Crystals of space group I-4m2: mean nearest-neighbour distance, formation energy and elastic constant C12

For 15 crystals of space group I-4m2, the mean nearest-neighbour distance, formation energy and elastic constant C12 were calculated with PBE in CP2K. The values are given below.

```
crystal     mean nearest-neighbour distance (Å)  formation energy (eV/atom)  C12 (GPa)
ZrHfO4                                   2.0670                     -3.5046      103.2
Hf2SiSnO8                                1.8492                     -2.6841      391.9
LaTaSiGeO8                               1.8055                     -2.4759       51.1
SnSiO4                                   1.8481                     -1.7831       99.8
Y2TeSe2                                  2.8196                     -1.5291       31.4
MgScS2I                                  2.5945                     -1.3539       45.7
GeSnO4                                   1.9578                     -1.3435       64.0
Zn3Se2S                                  2.4325                     -0.7589       27.5
Cd3Se2S                                  2.6391                     -0.6705       28.2
AlGa2AsP2                                2.4107                     -0.4825       24.4
Al3SbAs2                                 2.5364                     -0.3686       22.0
AlIn2AsP2                                2.5173                     -0.3532       26.5
In3AsP2                                  2.6097                     -0.2480       23.7
AlB2AsP2                                 2.0992                     -0.1908       25.4
TiSi2C3                                  1.9253                     -0.1351       42.8
```

A higher elastic constant C12 tends to go with a lower formation energy, though not in every case. Against the tendency, the formation energy of TiSi2C3 is higher than that of AlGa2AsP2 (-0.1351 eV/atom against -0.4825 eV/atom), although TiSi2C3 has the higher elastic constant C12 (42.8 GPa against 24.4 GPa).